This table holds calculated band gaps for 13 crystals that contain selenium. The calculations used optB88-vdW as implemented in VASP 6.6.1. Structures: relaxed with PBE before these calculations. The mean atomic mass is not a calculated result. It follows from the formula. Whether each crystal can actually be made is not settled by these calculations. Some are known only on paper.

```
crystal	band gap (eV)	mean atomic mass (u)
SnPb2Te2Se (P-3m1)	0.421	145
CdPb3TeSe3 (Cm)	0.000	137
Pb4TeSeSO (P2/m)	0.000	135
RbBiSe2 (R-3m)	1.044	113
CdSe (zinc blende)	0.361	96
TaVSe4 (Cmmm)	0.000	91
GeSnSe2 (R3m)	0.352	87
Zn2TeSe (P3m1)	0.367	84
Ge4Te2SeS (Pmm2)	0.254	82
Ge3SnSe4 (Cmmm)	0.000	82
MnFeSe2 (P-3m1)	0.000	67
Al5AgSe8 (F-43m)	0.384	62
MgCu2SiSe4 (P-3m1)	0.000	62
```

In this set, the band gap is no guide to the mean atomic mass.